### Calculated band gap, ionisation energy and electron affinity of films that contain indium

The 13 films that contain indium in the following table are characterised by their band gap, ionisation energy and electron affinity, each value being the result of a calculation with rev-vdW-DF2 in CP2K. All structures had first been relaxed with PBEsol, and the present calculations were carried out on these relaxed structures.

| crystal | crystal structure | film | band gap (eV) | ionisation energy (eV) | electron affinity (eV) |
|---|---|---|---|---|---|
| Sc4InN5(001) | I4/m | 4.5 Å | 1.50 | 4.12 | 2.615 |
| ScInN2(010) | Cm | 8.9 Å | 1.22 | 4.72 | 3.499 |
| Ba3In2O6(101) | I4/mmm | 8.2 Å | 1.11 | 4.73 | 3.619 |
| Sc2InN3(10-10) | P-3m1 | 11.2 Å | 0.20 | 3.94 | 3.740 |
| Sc3In2N5(100) | C2/m | 18.6 Å | 0.18 | 4.08 | 3.892 |
| In5As4P(100) | I-4 | 19.1 Å | 0.55 | 4.52 | 3.969 |
| Al3InSb3As(11-20) | R3m | 8.7 Å | 0.51 | 4.75 | 4.243 |
| AlGaIn3P5(010) | Imm2 | 8.1 Å | 1.16 | 5.47 | 4.314 |
| InAlN2(110) | I-42d | 10.0 Å | 1.01 | 5.50 | 4.491 |
| GaInS2(100) | Pmn2_1 | 7.5 Å | 1.33 | 5.88 | 4.548 |
| In2O3(110) | C2/m | 12.7 Å | 0.92 | 6.28 | 5.362 |
| TaInSe2S2(001) | P2_1/c | 12.7 Å | 0.27 | 5.93 | 5.660 |
| GaInO3(001) | C2/m | 11.8 Å | 0.57 | 6.79 | 6.216 |

The electron affinities range from 2.615 eV for Sc4InN5(001) up to 6.216 eV for GaInO3(001). A tendency can be seen between the two properties, in that a higher ionisation energy usually comes with a larger electron affinity.

Compare ScInN2(010) and Sc3In2N5(100). Although the ionisation energy of ScInN2(010) is higher (4.72 eV against 4.08 eV), its electron affinity (3.499 eV) is smaller than the 3.892 eV of Sc3In2N5(100). Sc4InN5(001) and Sc2InN3(10-10) form another such case. The ionisation energy of Sc4InN5(001) (4.12 eV) is higher than that of Sc2InN3(10-10) (3.94 eV), and still the electron affinity of Sc4InN5(001) is smaller, at 2.615 eV compared with 3.740 eV. The 4 crystals that contain scandium have a mean electron affinity of 3.437 eV, whereas the others average 4.714 eV.